Crystals that contain zinc: effective hole mass, effective electron mass and band gap

This table gives calculated values of the effective hole mass, effective electron mass and band gap for 11 crystals that contain zinc. All calculations were carried out with r2SCAN in VASP 6.6.1. The geometries come from an earlier relaxation with PBEsol.

| crystal | structure | hole mass (mₑ) | electron mass (mₑ) | band gap (eV) |
|---|---|---|---|---|
| CaZn5O6 | R3 | 0.8 | 0.24 | 1.668 |
| MgZn5O6 | R3 | 0.7 | 0.23 | 1.652 |
| ZnBeTeSe | P3m1 | 0.4 | 0.18 | 1.912 |
| ZnIn2Te2Se2 | C2 | 0.2 | 0.14 | 1.082 |
| MgZn4O5 | R3m | 0.7 | 0.23 | 1.440 |
| YZnGaO4 | R3m | 1.7 | 0.37 | 2.877 |
| Zn2In2CdO6 | R3m | 0.8 | 0.16 | 0.709 |
| MgZnCd2Se4 | Pm | 0.4 | 0.14 | 1.708 |
| Zn2Ga2CdO6 | R3m | 1.0 | 0.21 | 0.704 |
| Mg2Zn4Te3Se3 | P3m1 | 0.3 | 0.17 | 1.231 |
| Na2ZnSnO4 | C222_1 | 1.4 | 0.35 | 2.225 |

If the crystals are compared in pairs, the one with the larger effective electron mass usually also has the larger effective hole mass. The trend does not hold everywhere. Compare MgZn5O6 and Zn2In2CdO6, with an effective electron mass of 0.23 mₑ and 0.16 mₑ respectively. Although MgZn5O6 has the larger effective electron mass, its effective hole mass of 0.7 mₑ is smaller than the 0.8 mₑ found for Zn2In2CdO6.